Results for crystals that contain silver, Poisson's ratio, longitudinal speed of sound, minimum optical phonon frequency and transverse speed of sound

Calculated here with MACE-MPA-0 in MACE: Poisson's ratio, longitudinal speed of sound, minimum optical phonon frequency and transverse speed of sound of 12 crystals that contain silver, one row per crystal.

```
crystal      structure  Poisson's ratio  longitudinal speed of sound (km/s)  min. optical phonon at Γ (cm⁻¹)  transverse speed of sound (km/s)
NiAgRu6          P-6m2             0.32                               5.989                             72.2                               3.1
TaNbAg2O6          R-3             0.31                               5.764                           -124.5                               3.0
Al3NiAg            R3m             0.35                               5.062                             67.9                               2.4
Y2ScAg3O6         C2/m             0.36                               5.056                             38.6                               2.4
Ti2CuAg           P4mm             0.34                               4.799                            130.3                               2.4
AgGaS2           I-42d             0.35                               4.265                             42.0                               2.0
NiAgPt2           R-3m             0.35                               4.184                             51.1                               2.0
FeAgAs          P4/nmm             0.38                               4.160                             68.1                               1.8
GaAg2BiO4        P-3m1             0.39                               4.113                             28.8                               1.7
TiAg3           P4/mmm             0.37                               3.783                             73.2                               1.7
Cu2AgPd3Sn2         Pm             0.37                               3.761                             53.8                               1.7
In3Ag2           P-3m1             0.44                               2.602                             47.7                               0.8
```

Across these crystals, Poisson's ratio and minimum optical phonon frequency do not follow each other in any evident way. Those that contain oxygen, 3 in number, average a minimum optical phonon frequency of -19.0 cm⁻¹. For the other crystals the mean is 67.4 cm⁻¹. Looking down the minimum optical phonon frequency column, the values run from -124.5 cm⁻¹ for TaNbAg2O6 to 130.3 cm⁻¹ for Ti2CuAg. In this table, a minus sign on a phonon frequency means that the frequency is imaginary, and with such a mode the structure cannot be stable in its present form.